The table lists minimum optical phonon frequency, density, maximum zone-centre phonon frequency without LO shift and volume per atom for 14 crystals that contain iron, all calculated at the SevenNet-0 level with SevenNet 0.13.0.

\begin{tabular}{lrrrrr}
\hline
crystal & structure & min. optical phonon at Γ (cm⁻¹) & density (g/cm³) & max. phonon at Γ, no LO shift (cm⁻¹) & volume per atom (Å³) \\
\hline
BaCaFeH6 & F-43m & -78 & 3.703 & 1626.9 & 11.9 \\
Cs2LiFeF6 & P-3m1 & 26 & 4.010 & 513.5 & 18.3 \\
FeNiF4 & Cmmm & 67 & 4.341 & 488.4 & 12.1 \\
La2HfFeS6 & Fm-3m & -153 & 5.711 & 459.4 & 20.5 \\
LaFe2SbO6 & R32 & -154 & 6.388 & 582.6 & 12.2 \\
MnFeB2 & Amm2 & 205 & 6.743 & 644.0 & 8.2 \\
FeCo2Ge & Heusler & 72 & 8.681 & 213.7 & 11.8 \\
Fe2Co3Cu3 & P4mm & 107 & 8.711 & 246.7 & 11.4 \\
Fe2Co3Cu3 & P-4m2 & 98 & 8.751 & 216.2 & 11.4 \\
Fe3Co7 & Amm2 & 64 & 8.766 & 284.3 & 11.0 \\
Fe2Co3Ag3 & P4mm & -32 & 9.351 & 235.8 & 13.6 \\
TaFePb2O6 & P4/mmm & -103 & 9.375 & 650.2 & 13.2 \\
Fe2NiPt & R-3m & 55 & 11.674 & 312.2 & 13.0 \\
Fe2ReSi & Heusler & 129 & 11.728 & 232.9 & 11.5 \\
\hline
\end{tabular}

In general, the volume per atom falls as the minimum optical phonon frequency rises, with a few departures. Compare Cs2LiFeF6 with LaFe2SbO6. The minimum optical phonon frequency of Cs2LiFeF6 is 26 cm⁻¹, that of LaFe2SbO6 −154 cm⁻¹, and yet the volume per atom of Cs2LiFeF6 (18.3 Å³) is larger than that of LaFe2SbO6 (12.2 Å³). Likewise for Fe2NiPt against BaCaFeH6: the minimum optical phonon frequency of Fe2NiPt is higher, 55 cm⁻¹ against −78 cm⁻¹, yet its volume per atom is larger, 13.0 Å³ against 11.9 Å³. With minimum optical phonon frequencies of −153 cm⁻¹ and −154 cm⁻¹, La2HfFeS6 and LaFe2SbO6 are close, but their volumes per atom of 20.5 Å³ and 12.2 Å³ are not. Between MnFeB2 (8.2 Å³) and La2HfFeS6 (20.5 Å³) lies the whole spread of volume per atom in this table.

For the phonon table: imaginary frequencies are given as negative numbers. If one is present, this form of the structure is not stable. Some of these crystals exist only on paper. Calculations like these cannot say which ones can be made.